### Table of formation energy and mean nearest-neighbour distance for crystals with the cubic perovskite structure that contain chlorine

Listed are 7 crystals with the cubic perovskite structure that contain chlorine. For each, formation energy and mean nearest-neighbour distance were calculated with PBEsol, using GPAW.

```
crystal	formation energy (eV/atom)	mean nearest-neighbour distance (Å)
KHgCl3	-1.185	2.83
CsTiCl3	-1.706	2.71
CsScCl3	-2.032	2.74
CsInCl3	-1.489	2.90
KCdCl3	-1.466	2.78
CsGaCl3	-1.471	2.76
CsTlCl3	-1.362	2.95
```

In most cases, the higher the formation energy, the larger the mean nearest-neighbour distance. One exception: formation energy is -1.466 eV/atom for KCdCl3 and -1.489 eV/atom for CsInCl3, while mean nearest-neighbour distance is 2.78 Å for KCdCl3 and 2.90 Å for CsInCl3, so the mean nearest-neighbour distance of KCdCl3 is smaller despite its higher formation energy. Of all entries, CsTlCl3 has the largest mean nearest-neighbour distance, at 2.95 Å, and CsTiCl3 the smallest, at 2.71 Å. For CsGaCl3 2.76 Å, CsInCl3 2.90 Å, CsTlCl3 2.95 Å, where only one element changes down its group, each step raises mean nearest-neighbour distance.